Below are the elastic constant C44, density of states near the Fermi level and volume per atom of 16 crystals of two elements. All values come from LDA calculations run in Quantum ESPRESSO.

| crystal | C44 (GPa) | DOS within 0.2 eV of the Fermi level (states/eV per atom) | volume per atom (Å³) |
|---|---|---|---|
| VFe (CsCl type) | 74 | 1.479 | 11.1 |
| YMg (CsCl type) | 42 | 1.218 | 25.4 |
| CuRu (CsCl type) | 206 | 1.116 | 12.1 |
| LaTl (CsCl type) | 30 | 0.973 | 29.1 |
| ScPt2 (cubic Laves) | 123 | 0.811 | 16.7 |
| AlRu (CsCl type) | 142 | 0.767 | 12.9 |
| ZrAu2 (I4/mmm) | 72 | 0.528 | 17.8 |
| Li3Mg (Fm-3m) | 16 | 0.527 | 18.9 |
| CaTl (CsCl type) | 36 | 0.473 | 26.4 |
| HfAu2 (I4/mmm) | 75 | 0.469 | 17.4 |
| AlNi (CsCl type) | 134 | 0.393 | 11.4 |
| Li3Au (Fm-3m) | 31 | 0.325 | 14.1 |
| ScH2 (fluorite) | 86 | 0.232 | 8.6 |
| NbAs (WC type) | 190 | 0.205 | 16.9 |
| HfC (rock salt) | 180 | 0.144 | 12.0 |
| NbN (WC type) | 244 | 0.122 | 10.5 |

On the whole, the volume per atom goes down as the elastic constant C44 goes up: where the elastic constant C44 is higher, the volume per atom is mostly smaller. For NbAs against VFe it works the other way: the higher elastic constant C44 belongs to NbAs (190 GPa against 74 GPa), but the volume per atom of NbAs is larger (16.9 Å³ against 11.1 Å³).

With LDA, the calculated volumes are usually a bit smaller than measured, and the densities correspondingly a bit higher.